I ran SevenNet-l3i5 calculations in SevenNet for 14 crystals that contain mercury. The table gives their mean nearest-neighbour distance and shear modulus.

```
crystal,structure,mean nearest-neighbour distance (Å),shear modulus (GPa)
NaNdMgHg,F-43m,3.279,4
HgS,wurtzite,2.600,13
Mg2Hg2SeS3,P3m1,2.545,16
Zn3CdHgSe5,Imm2,2.537,17
AlGaHg2O4,P-3m1,2.086,38
Cd2HgF6,P-3m1,2.378,23
Li12Ag3Hg,Pm-3m,2.794,6
ZnHgSeS,R3m,2.453,16
Mg6CdHgF16,C2/m,2.034,35
La2HgSnO6,R-3,2.188,17
Mg2HgTe2Se,P3m1,2.733,13
Cd2HgO3,Cm,2.226,15
ZnCdHg4Te3Se3,Cm,2.707,12
Mg4Hg2TeSe5,P3m1,2.652,14
```

- The shear modulus ranges from 4 GPa for NaNdMgHg to 38 GPa for AlGaHg2O4.
- Shear modulus and mean nearest-neighbour distance mostly move in opposite directions. Where the shear modulus is higher, the mean nearest-neighbour distance is usually smaller.
- Compare Zn3CdHgSe5 with Cd2HgO3. Zn3CdHgSe5 has the higher shear modulus of the two, 17 GPa against 15 GPa. Its mean nearest-neighbour distance is still larger, 2.537 Å against 2.226 Å.